**Point defects in crystals that contain zinc: calculated outward shift of the neighbours and maximum gap near the Fermi level**

The table below lists 10 point defects in crystals that contain zinc together with their outward shift of the neighbours and maximum gap near the Fermi level, all of which were calculated with r2SCAN in VASP.

```
crystal,crystal structure,defect,mean outward shift of neighbours (Å),max. gap near the Fermi level (eV)
Mg3ZnO4,Cmmm,"Zn vacancy, cell of 31 atoms",0.107,4.27
Zn2Si2GeO8,C2/m,"O vacancy (site 2 of 4), cell of 25 atoms",0.068,3.45
Mg3Zn5S8,Pm,"Zn vacancy (site 5 of 5), cell of 31 atoms",0.097,2.57
MgZn5O6,R3,"O vacancy (site 3 of 4), cell of 23 atoms",-0.134,1.85
Mg2Zn2CdO5,Cm,"Zn vacancy (site 1 of 2), cell of 29 atoms",0.259,1.70
MgZnCd3Te5,R3m,"Te vacancy (next to 3 Cd and 1 Mg), cell of 29 atoms",-0.289,1.47
Zn5Te4Se,Cm,"Te vacancy (site 2 of 4), cell of 29 atoms",-0.328,1.44
Zn2Cd4Se5S,P3m1,"Se vacancy (site 3 of 5), cell of 35 atoms",-0.359,1.39
Zn2TeS,R3m,"S vacancy, cell of 27 atoms",0.064,1.30
Rb2ZnNiCl6,P-3m1,"Cl vacancy, cell of 29 atoms",0.175,1.20
```

No clear trend emerges when the outward shift of the neighbours is set against the maximum gap near the Fermi level for the crystals listed here. Of all the crystals in the table, the Zn vacancy in Mg3ZnO4 has the largest maximum gap near the Fermi level, at 4.27 eV, whereas the Cl vacancy in Rb2ZnNiCl6 has the smallest maximum gap near the Fermi level, at 1.20 eV.